## Table of band gap and formation energy for a set of crystals of space group Cmcm

The table below lists the band gap and formation energy of 10 crystals of space group Cmcm, all calculated with r2SCAN in VASP.

| crystal | band gap (eV) | formation energy (eV/atom) |
|---|---|---|
| Hf3CN2 | 0.000 | -1.784 |
| YRe2GeC | 0.000 | -0.379 |
| BaBi2 | 0.000 | -0.763 |
| Nb3Ru | 0.000 | -0.181 |
| Ti2Ta | 0.000 | 0.087 |
| SrNiSO2 | 0.245 | -1.532 |
| Li2AgSb | 0.492 | -0.468 |
| SrZnO2 | 2.705 | -2.348 |
| SrBiIO2 | 3.318 | -2.087 |
| SrHfO3 | 4.563 | -3.746 |

The mean band gap is 2.708 eV among the 4 crystals that contain strontium and 0.082 eV among the rest. On the whole, the band gap and the formation energy run against each other: where the band gap is larger, the formation energy tends to be lower. Compare Li2AgSb with Hf3CN2: the band gap is larger for Li2AgSb (0.492 eV against 0.000 eV), while the formation energy is higher (-0.468 eV/atom against -1.784 eV/atom).